The bulk modulus, minimum optical phonon frequency and longitudinal speed of sound of crystals of space group Cm

We consider here 13 crystals of space group Cm, whose bulk modulus, minimum optical phonon frequency and longitudinal speed of sound were computed with SevenNet-0 in SevenNet 0.13.0 and are listed in the table that follows.

```
crystal     bulk modulus (GPa)  min. optical phonon at Γ (cm⁻¹)  longitudinal speed of sound (km/s)
TiSiC2                  192.11                           112.79                                8.78
FeNi3B4                 257.26                           105.40                                6.96
Al2CuPt                 136.39                            95.08                                4.37
Fe2CoNi                 110.35                            92.81                                4.40
Y2SiGeO7                129.12                            92.44                                6.81
MgCu3O4                 116.10                            57.64                                5.32
NiCu3Pt2                197.54                            53.85                                4.47
Zr2HfNbO8               151.59                            48.60                                5.82
Hf2Sn2SeS7               34.53                            43.29                                3.35
CuAgSi4Sb6               52.49                            39.41                                3.62
ZnGaAgSe3                48.92                            35.78                                3.59
In2Se2S                  16.19                            33.81                                2.55
Hg2SeS                   44.53                            17.13                                2.82
```

A higher bulk modulus tends to accompany a higher longitudinal speed of sound in this table. Compare NiCu3Pt2 with Y2SiGeO7. With 197.54 GPa against 129.12 GPa, NiCu3Pt2 has a higher bulk modulus, yet its longitudinal speed of sound of 4.47 km/s is lower than the 6.81 km/s of Y2SiGeO7. The extremes of longitudinal speed of sound are found in TiSiC2 (8.78 km/s) and In2Se2S (2.55 km/s).

Calculations of this kind do not reveal whether all of these crystals can actually be made, and some of them exist only on paper.